Lattice parameter b, density and lattice parameter a of crystals of space group Pmmm that contain sulfur

Listed here are 9 crystals of space group Pmmm that contain sulfur with their lattice parameter b, density and lattice parameter a. The values come from calculations with LDA, run in CP2K. With LDA, volumes tend to come out slightly below measured values, and densities slightly above.

<table>
<tr><th>crystal</th><th>b (Å)</th><th>density (g/cm³)</th><th>a (Å)</th></tr>
<tr><td>Sn2Pb2TeSe2S</td><td>6.03</td><td>7.47</td><td>4.22</td></tr>
<tr><td>SnPb3TeSe2S</td><td>6.04</td><td>8.07</td><td>4.24</td></tr>
<tr><td>Sn4TeSe2S</td><td>5.97</td><td>6.30</td><td>4.19</td></tr>
<tr><td>Ge3SnS4</td><td>5.41</td><td>4.90</td><td>3.81</td></tr>
<tr><td>Sn3PbTeSe2S</td><td>5.99</td><td>6.92</td><td>4.20</td></tr>
<tr><td>Cd4TeSeS2</td><td>5.62</td><td>6.80</td><td>3.94</td></tr>
<tr><td>Ge4TeSeS2</td><td>5.53</td><td>5.55</td><td>3.90</td></tr>
<tr><td>Cd4TeSe2S</td><td>5.68</td><td>7.08</td><td>3.94</td></tr>
<tr><td>Pb4TeSe2S</td><td>6.08</td><td>8.62</td><td>4.26</td></tr>
</table>

The lattice parameter a and the lattice parameter b mostly rise together in this table. Split by whether they contain lead, the crystals give mean lattice parameters a of 4.23 Å for the 4 that do and 3.96 Å for the others. The lattice parameter a ranges from 3.81 Å for Ge3SnS4 to 4.26 Å for Pb4TeSe2S.